### Values of maximum shift of a host atom and maximum gap near the Fermi level for point defects in crystals that contain oxygen

Calculations with HSE06, performed in the unnamed code, provide the maximum shift of a host atom and maximum gap near the Fermi level of the 17 point defects in crystals that contain oxygen shown below.

| crystal | crystal structure | defect | max. shift of a host atom (Å) | max. gap near the Fermi level (eV) |
|---|---|---|---|---|
| Ca2PtO4 | Pbam | O vacancy (next to 4 Ca and 1 Pt), cell of 27 atoms | 0.243 | 2.4 |
| Y3Sc2Al3O12 | Ia-3d | Sc-on-Y antisite, cell of 80 atoms | 0.105 | 6.0 |
| ScZn3GaO6 | R3m | O vacancy (site 3 of 6), cell of 32 atoms | 0.237 | 1.8 |
| Mg14Ge5O24 | Pbam | O vacancy (site 3 of 9), cell of 85 atoms | 0.186 | 3.8 |
| CdSiSnO5 | C2/c | Cd vacancy, cell of 47 atoms | 0.217 | 1.9 |
| LaBiTeO2 | I4mm | Bi-on-La antisite, cell of 25 atoms | 0.058 | 1.4 |
| CaHf2PbO6 | Imm2 | O vacancy (site 1 of 3), cell of 39 atoms | 0.363 | 2.3 |
| PbTiO3 | P2_1/m | Pb vacancy, cell of 29 atoms | 0.792 | 2.2 |
| SrRuTeO6 | P312 | Te interstitial, cell of 28 atoms | 0.437 | 1.2 |
| Sr3GeO5 | P-43m | Ge vacancy, cell of 35 atoms | 0.357 | 2.4 |
| La3SO3 | R-3 | S vacancy, cell of 27 atoms | 0.023 | 2.8 |
| SrW2O6 | C2/m | O vacancy (site 1 of 2), cell of 26 atoms | 0.156 | 1.4 |
| LiH3C3N3ClO3 | R3m | H vacancy, cell of 27 atoms | 0.406 | 2.9 |
| InAgSe2O8 | C2/m | Se interstitial, cell of 37 atoms | 1.266 | 2.7 |
| K2Ge2Pb2O7 | P-3 | O vacancy (2-fold site), cell of 25 atoms | 0.460 | 4.0 |
| SrTiO3 | I4/mcm | O interstitial, cell of 41 atoms | 0.692 | 3.4 |
| Lu2Si2O7 | P4_12_12 | Si vacancy, cell of 43 atoms | 1.428 | 3.1 |

At 1.428 Å, the Si vacancy in Lu2Si2O7 has the largest maximum shift of a host atom in the table, and the S vacancy in La3SO3, at 0.023 Å, has the smallest. Within this set, the maximum shift of a host atom does not follow the maximum gap near the Fermi level in any recognizable way.